Mean nearest-neighbour distance, work function, surface energy and band gap across films with (111) faces

What follows are the calculated mean nearest-neighbour distance, work function, surface energy and band gap of 10 films with (111) faces. The method was r2SCAN, and the program was VASP.

```
crystal        crystal structure    film  mean nearest-neighbour distance (Å)  work function (eV)  surface energy (J/m²)  band gap (eV)
Sr(111)                      bcc  13.5 Å                                4.058                 2.5                   0.46            0.0
Th3Na(111)            Cu3Au type  14.3 Å                                3.442                 3.5                   0.84            0.0
YIn3(111)             Cu3Au type   7.9 Å                                3.191                 3.9                   0.78            0.0
Cr(111)                      bcc   8.9 Å                                2.290                 4.2                   3.71            0.0
Ru2P(111)           antifluorite   9.5 Å                                2.369                 4.8                   1.91            0.0
Ni3Ge(111)            Cu3Au type  10.2 Å                                2.473                 4.9                   1.84            0.0
CuAu3(111)            Cu3Au type  11.5 Å                                2.781                 5.1                   0.99            0.0
HgPt3(111)            Cu3Au type   9.3 Å                                2.791                 5.2                   1.12            0.0
Rb2SbCl6(111)              Fm-3m  17.5 Å                                2.740                 5.3                   0.08            0.0
CoSi2(111)              fluorite   9.2 Å                                2.285                 5.3                   1.74            0.0
```

The mean nearest-neighbour distance is largest for Sr(111) (4.058 Å) and smallest for CoSi2(111) (2.285 Å). There is a clear tendency here. The mean nearest-neighbour distance is usually smaller when the surface energy is higher. Th3Na(111) and Rb2SbCl6(111) go against this tendency. Th3Na(111) has the higher surface energy, 0.84 J/m² against 0.08 J/m². Yet its mean nearest-neighbour distance is larger, 3.442 Å against 2.740 Å.